### Calculated change in volume per atom, gap between filled and empty levels and maximum atomic spin moment of point defects in crystals that contain oxygen

This table holds the change in volume per atom, gap between filled and empty levels and maximum atomic spin moment of 9 point defects in crystals that contain oxygen. All values were computed in VASP 6.6.1 at the r2SCAN level.

| crystal | crystal structure | defect | change in volume (%) | gap between filled and empty levels (eV) | max. spin moment of an atom (μB) |
|---|---|---|---|---|---|
| Ta2O5 | C2/m | 12.5% Sn | 7.242 | 1.670 | 0.466 |
| CaCu2O2 | I4_1/amd | 25% Co | 5.682 | 1.065 | 1.932 |
| Zr3HfO8 | P-4m2 | 16.7% Y | 2.127 | 0.000 | 0.105 |
| ZrHfO4 | I4_1/a | 6.25% N | 1.390 | 1.917 | 0.558 |
| TaVO5 | P4/nmm | Ti-doped, cell of 28 atoms | 1.105 | 0.000 | 0.090 |
| Y2O3 | Ia-3 | Pb-doped, cell of 40 atoms | 0.794 | 0.360 | 0.241 |
| ScInCu2O4 | P-3m1 | N-doped, cell of 32 atoms | 0.307 | 0.000 | 0.192 |
| ZrHf3O8 | P-4m2 | 16.7% Ta | -0.108 | 0.349 | 0.712 |
| BaSnO3 | cubic perovskite | 25% Au | -0.647 | 0.744 | 0.474 |

- The gap between filled and empty levels and the maximum atomic spin moment tend to go together. A larger gap between filled and empty levels usually comes with a larger maximum atomic spin moment.
- Ta2O5 with 12.5% Sn and ZrHf3O8 with 16.7% Ta go the other way. Although the gap between filled and empty levels of Ta2O5 with 12.5% Sn is larger (1.670 eV versus 0.349 eV), its maximum atomic spin moment of 0.466 μB is smaller than the 0.712 μB found for ZrHf3O8 with 16.7% Ta.
- A further case is ZrHfO4 with 6.25% N compared with CaCu2O2 with 25% Co. Although ZrHfO4 with 6.25% N has the larger gap between filled and empty levels of the two, at 1.917 eV against 1.065 eV, it shows the smaller maximum atomic spin moment, 0.558 μB against 1.932 μB.